### Table of maximum zone-centre phonon frequency without LO shift and minimum direct gap for crystals that contain chlorine

For 11 crystals that contain chlorine we computed the maximum zone-centre phonon frequency without LO shift and minimum direct gap at the PBEsol level in GPAW. The results are given in the following table.

```
crystal	structure	max. phonon at Γ, no LO shift (cm⁻¹)	minimum direct gap (eV)
Rb4HCl3	P4/mmm	537	3.45
Mg2PCl	R3m	395	0.18
LiCl	wurtzite	372	5.78
Ba2NCl	R-3m	360	0.92
MgZn3Cl8	Immm	333	2.95
Cs2NaLaCl6	P4/mmm	282	3.86
LiCl	rock salt	221	6.34
LiInCl2	P4/mmm	218	2.55
Cs2Pb2Br3Cl3	Pmmm	212	1.42
K2BrCl	R-3m	150	4.54
KPbCl3	cubic perovskite	138	1.75
```

The minimum direct gap and the maximum zone-centre phonon frequency without LO shift appear unrelated in this table, at least in any clear way. Looking at the minimum direct gap, LiCl (rock salt) comes out on top with 6.34 eV, and Mg2PCl comes last with 0.18 eV. On average, the minimum direct gap is 4.89 eV for the 3 crystals that contain lithium and 2.38 eV for all others.